**Crystals that contain cobalt: calculated degree of spin polarisation near the Fermi level and Fermi velocity**

The table that follows reports the degree of spin polarisation near the Fermi level and Fermi velocity of 17 crystals that contain cobalt, each calculated with WC in GPAW 26.7.0. The crystal structures used here had been relaxed beforehand with a different method, PBEsol.

| crystal | degree of spin polarisation (%) | mean Fermi velocity (×10⁵ m/s) |
|---|---|---|
| MnCoS (half-Heusler) | 98.96 | 2.50 |
| MnCo (CsCl type) | 80.39 | 3.32 |
| Fe2CoNi (P4/mmm) | 74.87 | 2.39 |
| Co3Pd (Cu3Au type) | 72.66 | 3.24 |
| CoCuAg2 (Pmm2) | 67.34 | 2.73 |
| HfFeCoNi (Pmm2) | 65.32 | 2.26 |
| AlCo2Ni (Pmmm) | 64.96 | 2.06 |
| FeCo2Pd (P4/mmm) | 63.55 | 3.45 |
| AlCo2Pt (Pmmm) | 61.17 | 2.36 |
| CoRh (CsCl type) | 51.44 | 2.91 |
| TiCo2Sn (Heusler) | 49.91 | 2.98 |
| FeCo2Pt (P4/mmm) | 41.99 | 3.19 |
| AlCoNi (P3m1) | 34.40 | 2.12 |
| MnFeCoNi (Pmm2) | 30.53 | 2.30 |
| CoNiSi2 (Pmm2) | 22.88 | 3.80 |
| HfCo2Sn (Heusler) | 20.36 | 3.25 |
| CoNiRu (I4mm) | 3.72 | 2.92 |

The highest degree of spin polarisation near the Fermi level in the table belongs to MnCoS (98.96 %), and the lowest belongs to CoNiRu (3.72 %). The data give no clear sign that the degree of spin polarisation near the Fermi level depends on the Fermi velocity in this set. CoRh and CoNiRu have nearly the same Fermi velocity (2.91 ×10⁵ m/s and 2.92 ×10⁵ m/s), but their degree of spin polarisation near the Fermi level differs clearly, at 51.44 % and 3.72 %.